### Crystals that contain ruthenium: transverse speed of sound, bulk modulus and shear modulus

The transverse speed of sound, bulk modulus and shear modulus of 16 crystals that contain ruthenium in this table come from PET-OMat-S calculations in UPET 0.3.1.

```
crystal              transverse speed of sound (km/s)  bulk modulus (GPa)  shear modulus (GPa)
La2AlRuO6 (R-3)                                 3.006              181.91                63.30
Hf2RuWN4 (Pmmm)                                 2.909              262.76               112.77
Nb7Ru (I4/mmm)                                  2.098              188.82                38.88
HfRu2N3 (P-3m1)                                 3.579              294.00               145.53
Al2CoRu (Heusler)                               3.912              184.66               107.47
Co2NiRu (Cm)                                    3.221              170.79               102.93
RuB2 (Fddd)                                     4.860              290.58               178.71
Al6NiCu2Ru3 (Cmmm)                              3.659              158.66                91.13
Al4Co2CuRu (I4/mmm)                             3.689              164.96                88.26
Al6CoPtRu4 (P4/mmm)                             3.355              187.57                95.09
Zr3VRuMoSi3 (Pm)                                3.478              164.52                82.27
CuAg2Ru (P3m1)                                  2.132              139.27                47.11
FeRu3 (Cu3Au type)                              3.770              218.60               162.24
IrRu3Si4 (Pm)                                   3.440              219.23               108.73
FeRuSi4 (P4/mmm)                                4.157              167.49                94.73
Ni3RuSi8 (Pm-3m)                                2.894              155.64                41.98
```

- The shear modulus and the bulk modulus tend to rise together: a higher shear modulus mostly comes with a higher bulk modulus.
- Al6NiCu2Ru3 does not fit this trend. Its shear modulus is higher than that of Nb7Ru (91.13 GPa against 38.88 GPa), yet its bulk modulus is lower (158.66 GPa against 188.82 GPa).
- Averaged over the 3 crystals that contain copper, the bulk modulus is 154.30 GPa. The remaining crystals average 206.66 GPa.